## On the effective hole mass and effective electron mass of crystals that contain nitrogen

Listed below are the effective hole mass and effective electron mass of 11 crystals that contain nitrogen, each of them calculated at the mBJ level with VASP. The geometries were not relaxed anew here, but taken from an earlier relaxation with r2SCAN.

```
crystal     structure  hole mass (mₑ)  electron mass (mₑ)
AgNO3            R-3c             3.1                4.24
CaMgNF          I-4m2             1.0                0.41
Sc3AlIn3N7         Cm             0.8                0.63
Al2BN3         P6_3mc             0.8                0.39
HfSi5N8          R-3m             0.7                0.51
YSc2Al3N6        Amm2             0.5                0.53
Al2Ga2PN3          Pm             0.5                0.26
Y2Sc2AlN5        C2/m             0.5                0.36
AlGaIn3N5         R3m             0.5                0.16
Al2PN             R3m             0.4                0.26
In2BN3         P6_3mc             0.4                0.18
```

In most cases, a crystal whose effective electron mass is larger than that of another also has the larger effective hole mass of the two, though some pairs depart from this pattern. YSc2Al3N6 runs against this tendency: its effective electron mass of 0.53 mₑ is larger than that of Al2BN3 (0.39 mₑ), yet its effective hole mass, 0.5 mₑ, is smaller than the 0.8 mₑ found for Al2BN3. The largest effective electron mass in the table is found for AgNO3, namely 4.24 mₑ, and the smallest for AlGaIn3N5, namely 0.16 mₑ.